**Crystals of three elements: Fermi velocity, basal-plane Drude plasma energy and basal-plane product of resistivity and mean free path**

The Fermi velocity, basal-plane Drude plasma energy and basal-plane product of resistivity and mean free path given here for 6 crystals of three elements are results of r2SCAN+rVV10 calculations carried out with the unnamed plane-wave code.

| crystal | mean Fermi velocity (×10⁵ m/s) | basal-plane Drude plasma energy (eV) | basal-plane product of resistivity and mean free path (×10⁻¹⁶ Ω m²) |
|---|---|---|---|
| AlCuPt2 (P4/mmm) | 6.6 | 3.843 | 23.8 |
| NiAuSn2 (P-3m1) | 7.9 | 7.137 | 9.2 |
| AlNi2Cu (P4/mmm) | 4.7 | 3.481 | 23.4 |
| AlCuPd2 (P4/mmm) | 7.4 | 4.314 | 21.9 |
| NbAlRh2 (P4/mmm) | 6.1 | 6.298 | 8.3 |
| AlCuRh2 (P4/mmm) | 2.9 | 4.694 | 8.6 |

The highest basal-plane Drude plasma energy in the table is found for NiAuSn2 (7.137 eV), the lowest for AlNi2Cu (3.481 eV). Where the basal-plane product of resistivity and mean free path is larger, the basal-plane Drude plasma energy is usually lower. AlCuPt2 does not follow this tendency. Compared with AlNi2Cu, it has the larger basal-plane product of resistivity and mean free path (23.8 ×10⁻¹⁶ Ω m² against 23.4 ×10⁻¹⁶ Ω m²), but the higher basal-plane Drude plasma energy (3.843 eV against 3.481 eV).